## Table of crystals that contain aluminium with their volume per atom, band gap and effective hole mass

For 10 crystals that contain aluminium, the table gives the volume per atom, band gap and effective hole mass that rVV10 calculations in the unnamed plane-wave code yield.

```
crystal     structure  volume per atom (Å³)  band gap (eV)  hole mass (mₑ)
AlGaBN3         P-3m1                13.917           1.42           0.504
AlB5P6          P-62m                18.059           0.47           0.687
AlBAs2           Amm2                22.994           0.45           0.714
AlBP2            Amm2                20.531           0.75           0.744
Al4Si4Te3S         Pm                26.511           0.91           0.384
ZnAl2SiAs4      I-42m                23.175           1.04           0.176
RbKAl2Br8        Cmmm                32.602           2.01           2.480
AlB3N4           C2/m                 9.319           2.76           1.605
ScAl2InN4        P3m1                13.050           1.51           0.822
RbKAl2Cl8        Cmmm                26.334           3.49           3.131
```

Across the table, the band gap and the volume per atom vary without any evident connection.